## Table of volume per atom and minimum optical phonon frequency for crystals of space group R3m

Calculations with LDA in SIESTA 5.4.2 gave the volume per atom and minimum optical phonon frequency of 6 crystals of space group R3m. The table shows the results.

```
crystal	volume per atom (Å³)	min. optical phonon at Γ (cm⁻¹)
MgZnO2	11.5	112.44
BiP	24.5	118.81
BiAs	26.8	89.17
GaSbAs2	27.3	20.30
Mg2SbBr	31.3	41.61
BiSb	31.6	77.56
```

The volume per atom tends to fall as the minimum optical phonon frequency rises. When the minimum optical phonon frequency is higher, the volume per atom is mostly smaller. BiSb and GaSbAs2 break the pattern. The minimum optical phonon frequency is 77.56 cm⁻¹ for BiSb and 20.30 cm⁻¹ for GaSbAs2. The volume per atom is 31.6 Å³ for BiSb and 27.3 Å³ for GaSbAs2, so that of BiSb is larger. Crystals that contain antimony number 3. On average their minimum optical phonon frequency is 46.49 cm⁻¹, against 106.81 cm⁻¹ for the others.